Calculated mean nearest-neighbour distance and surface energy for films that contain titanium

Let's start with the table. It has 18 films that contain titanium, and the mean nearest-neighbour distance and surface energy for each come from calculations with PET-OMat-S in UPET.

```
crystal             crystal structure    film  mean nearest-neighbour distance (Å)  surface energy (J/m²)
Ti2VC3(001)                      Immm  18.0 Å                               2.0935                   3.20
TiB(001)                         Pnma   4.5 Å                               1.9502                   2.77
Ti3Nb2N5(001)                    Immm  15.2 Å                               2.1099                   2.16
ZrTiN2(11-20)                   P-6m2   6.2 Å                               2.0473                   2.02
Hf3TiN2(010)                     Amm2  11.2 Å                               2.1511                   2.02
Zr3Ti3SiGe2(10-10)              P-62m   6.1 Å                               2.6525                   1.92
TiMo(110)                   CsCl type  11.1 Å                               2.6641                   1.91
HfTiSi2(100)                   Pmn2_1   3.7 Å                               2.5319                   1.89
TiCo(110)                   CsCl type  12.5 Å                               2.5064                   1.71
TiPt3(111)                 Cu3Au type   6.8 Å                               2.7349                   1.68
TiAl3NiPt(010)                   Amm2   5.8 Å                               2.6041                   1.57
HfTiSi2Ge2(100)                    C2   6.6 Å                               2.6160                   1.48
TiAl2Cu(100)                     Imm2   6.8 Å                               2.6225                   1.47
TiAlAs(010)                      Fdd2   6.7 Å                               2.6258                   1.36
ZrTi5N6(100)                     C2/m   6.4 Å                               2.1130                   1.30
TiO2(001)                    I4_1/amd   4.8 Å                               1.9373                   1.05
TiTaO4(110)                    I4_1md   9.5 Å                               1.9328                   0.88
TiSnS4(110)                      Imma  10.0 Å                               2.3918                   0.25
```

The surface energy spans from 0.25 J/m² for TiSnS4(110) up to 3.20 J/m² for Ti2VC3(001). Knowing the surface energy of a crystal in this table doesn't really tell you much about its mean nearest-neighbour distance.